The following table contains calculated densities of states at the Fermi level for 8 crystals of two elements. The calculations used LDA as implemented in Elk. The crystal structures were relaxed beforehand with PBE, a different method from the one used for these values. Unlike the other columns, the mean atomic mass is obtained directly from the formula and not from the calculations.

| crystal | structure | mean atomic mass (u) | DOS at the Fermi level (states/eV per atom) |
|---|---|---|---|
| YP | rock salt | 59.9 | 0.1 |
| Ag2F | CdI2 type | 78.2 | 0.1 |
| Ag2Cl | CdI2 type | 83.7 | 0.2 |
| TaZn2 | cubic Laves | 103.9 | 0.4 |
| YS | rock salt | 60.5 | 0.5 |
| YSe | rock salt | 83.9 | 0.5 |
| Ag2O | CdI2 type | 77.2 | 0.7 |
| ZrZn2 | cubic Laves | 74.0 | 1.6 |

No clear relation between the density of states at the Fermi level and the mean atomic mass is apparent in the table.